## The net spin moment per atom, volume per atom and formation energy of crystals of three elements

For 14 crystals of three elements, the table gives the net spin moment per atom, volume per atom and formation energy as calculated with PBE. The calculations were run in VASP. No calculation is involved in the mean atomic mass, which is obtained from the formula.

| crystal | structure | net moment per atom (μB) | volume per atom (Å³) | formation energy (eV/atom) | mean atomic mass (u) |
|---|---|---|---|---|---|
| Li3CoF6 | R-3 | 0.20 | 10.4 | -2.501 | 19.37 |
| Cr3SnO8 | Pmmm | 0.50 | 10.5 | -1.771 | 33.56 |
| ScCr2Si2 | P2/c | 0.00 | 14.3 | -0.403 | 41.02 |
| La2In8Ni | P4/mmm | 0.00 | 25.4 | -0.397 | 114.10 |
| YFe4Si | P6/mmm | 0.00 | 14.4 | -0.294 | 56.73 |
| Mn4Ni4P7 | I4/mmm | 0.58 | 12.2 | -0.219 | 44.76 |
| Mn2FePd9 | P4/mmm | 1.12 | 14.9 | -0.189 | 93.63 |
| Fe5CoSe6 | P-3m1 | 1.06 | 15.8 | -0.089 | 67.67 |
| MnAuSi | Cm | 0.36 | 15.1 | -0.020 | 93.33 |
| CrGeTe2 | P-3m1 | 1.00 | 25.5 | -0.008 | 94.96 |
| Mn9Zn7Sb8 | Fm-3m | 0.73 | 17.8 | 0.011 | 80.26 |
| Cd9Fe3Si | P6_3/mmc | 0.00 | 18.5 | 0.043 | 92.87 |
| Ag4PtIr3 | P-6m2 | 0.13 | 16.1 | 0.277 | 150.40 |
| Li3Mn14Ag | Cm | 0.45 | 12.7 | 0.346 | 49.88 |

As a general tendency, the mean atomic mass and the volume per atom rise together: crystals whose mean atomic mass is higher usually have a larger volume per atom. This does not hold for Mn2FePd9 and Mn9Zn7Sb8. Although Mn2FePd9 has the higher mean atomic mass of the two (93.63 u against 80.26 u), its volume per atom is smaller, at 14.9 Å³ against 17.8 Å³. A further exception concerns Ag4PtIr3 and CrGeTe2. Ag4PtIr3 has the higher mean atomic mass of the two (150.40 u against 94.96 u), yet its volume per atom of 16.1 Å³ is smaller than the 25.5 Å³ of CrGeTe2. The two ends of the volume per atom column are CrGeTe2, whose value of 25.5 Å³ is the largest, and Li3CoF6, whose value of 10.4 Å³ is the smallest. Compare Mn2FePd9 and CrGeTe2: the mean atomic mass is nearly equal (93.63 u and 94.96 u), yet the volume per atom differs clearly (14.9 Å³ and 25.5 Å³).